Mean nearest-neighbour distances across crystals that contain indium

For 10 crystals that contain indium we calculated the mean nearest-neighbour distances with PBE in VASP 6.6.1, and the table collects those values. You get the mean atomic mass straight from the formula, so it isn't a calculated result.

```
crystal       structure  mean nearest-neighbour distance (Å)  mean atomic mass (u)
Y3AlIn2N6          P4mm                               2.2294                  50.6
AlIn4As2P3           Cm                               2.5302                  72.9
In2SbN              R3m                               2.3746                  91.4
In2GeI3Cl3          R3m                               2.6880                  87.7
Ga2In3Te3Se2       C2/m                               2.9156                 102.5
Ga2InAs2N          P3m1                               2.2881                  69.7
AlIn3O6              Cm                               2.0101                  46.7
AlGaInSb2As          Cm                               2.6088                  88.3
YAl2InO6           Imm2                               1.9630                  35.4
BaInNi2Ge          I4mm                               2.6176                  88.4
```

- So mean nearest-neighbour distance and mean atomic mass tend to rise together, and a larger mean nearest-neighbour distance generally means a higher mean atomic mass.
- Not every crystal fits, though. In2GeI3Cl3 has a mean nearest-neighbour distance of 2.6880 Å against 2.3746 Å for In2SbN, but its mean atomic mass, at 87.7 u, is lower than the 91.4 u of In2SbN.
- The mean nearest-neighbour distance spans from 1.9630 Å for YAl2InO6 up to 2.9156 Å for Ga2In3Te3Se2.